Density of states near the Fermi level and c-axis Drude plasma energy across crystals of space group P4/mmm

The table below lists the density of states near the Fermi level and c-axis Drude plasma energy of 6 crystals of space group P4/mmm. All values were calculated with LDA in FLEUR MaX-R8.1. Each crystal structure had first been relaxed using PBEsol.

```json
[
  {"crystal": "AgAu", "DOS within 0.2 eV of the Fermi level (states/eV per atom)": 0.29, "c-axis Drude plasma energy (eV)": 8.34},
  {"crystal": "ZnNi", "DOS within 0.2 eV of the Fermi level (states/eV per atom)": 0.30, "c-axis Drude plasma energy (eV)": 7.94},
  {"crystal": "NbRh", "DOS within 0.2 eV of the Fermi level (states/eV per atom)": 0.81, "c-axis Drude plasma energy (eV)": 7.85},
  {"crystal": "TaAl", "DOS within 0.2 eV of the Fermi level (states/eV per atom)": 0.38, "c-axis Drude plasma energy (eV)": 6.51},
  {"crystal": "NiW", "DOS within 0.2 eV of the Fermi level (states/eV per atom)": 0.91, "c-axis Drude plasma energy (eV)": 5.10},
  {"crystal": "TiAl", "DOS within 0.2 eV of the Fermi level (states/eV per atom)": 0.91, "c-axis Drude plasma energy (eV)": 4.56}
]
```

The c-axis Drude plasma energy ranges from 4.56 eV for TiAl to 8.34 eV for AgAu. In general, the density of states near the Fermi level falls as the c-axis Drude plasma energy rises, though not in every case. The tendency does not hold for NbRh and TaAl. Of the two, NbRh has the higher c-axis Drude plasma energy, at 7.85 eV compared with 6.51 eV. Its density of states near the Fermi level, however, is higher: 0.81 states/eV per atom compared with 0.38 states/eV per atom. ZnNi and NbRh have nearly the same c-axis Drude plasma energy, at 7.94 eV and 7.85 eV. Their densities of states near the Fermi level, however, differ clearly: 0.30 states/eV per atom and 0.81 states/eV per atom.